# Fermi velocity and mean nearest-neighbour distance of crystals that contain indium: calculated values

Below are 10 crystals that contain indium. Their Fermi velocity and mean nearest-neighbour distance were computed at the AM05 level with VASP 6.6.1.

```
crystal	mean Fermi velocity (×10⁵ m/s)	mean nearest-neighbour distance (Å)
InCuAgIr (Pmmm)	6.8	2.731
In2Pt (antifluorite)	11.4	2.758
InIr (CsCl type)	3.2	2.777
InCuAgRh (Pmmm)	6.9	2.707
InCuAgPt (Pmmm)	7.8	2.771
InAu2 (I4/mmm)	11.2	2.821
InBiS2 (P-6m2)	3.9	2.725
GaInP2 (R-3m)	7.0	2.595
InGe (zinc blende)	6.9	2.659
In2Co (P4/mmm)	4.8	2.641
```

For InAu2 the mean nearest-neighbour distance is 2.821 Å, the largest value in the table. For GaInP2 it is 2.595 Å, the smallest value. Sorting by the mean nearest-neighbour distance does not put the Fermi velocity in any clear order. The two quantities appear unrelated here. Compare InIr and InCuAgPt. Their mean nearest-neighbour distances are nearly equal, 2.777 Å and 2.771 Å. Their Fermi velocities differ clearly, 3.2 ×10⁵ m/s against 7.8 ×10⁵ m/s.